### Lattice parameters c for a set of crystals of space group P-62c that contain phosphorus

Below are 7 crystals of space group P-62c that contain phosphorus. Their lattice parameters c come from PBEsol calculations run in VASP. The mean atomic mass is read off the formula, so it does not depend on the calculations.

| crystal | c (Å) | mean atomic mass (u) |
|---|---|---|
| Ca3Ag3As2P | 8.445 | 69 |
| BaAlPO3F2 | 9.316 | 35 |
| Ta2NbP3 | 6.419 | 91 |
| Ca3Ag3AsP2 | 8.358 | 65 |
| W3P2N | 6.208 | 105 |
| V2WP3 | 6.300 | 63 |
| W3PN2 | 5.988 | 102 |

In most cases a crystal whose mean atomic mass is higher than another's has a lattice parameter c that is smaller. Compare Ca3Ag3As2P and V2WP3: the mean atomic mass is 69 u for Ca3Ag3As2P and 63 u for V2WP3, while the lattice parameter c is 8.445 Å and 6.300 Å. So here the higher mean atomic mass goes with the larger lattice parameter c.

Split by whether they contain tungsten, the crystals give mean lattice parameters c of 6.165 Å (the 3 that do) and 8.135 Å (the rest). The largest lattice parameter c in the set belongs to BaAlPO3F2 at 9.316 Å, the smallest to W3PN2 at 5.988 Å.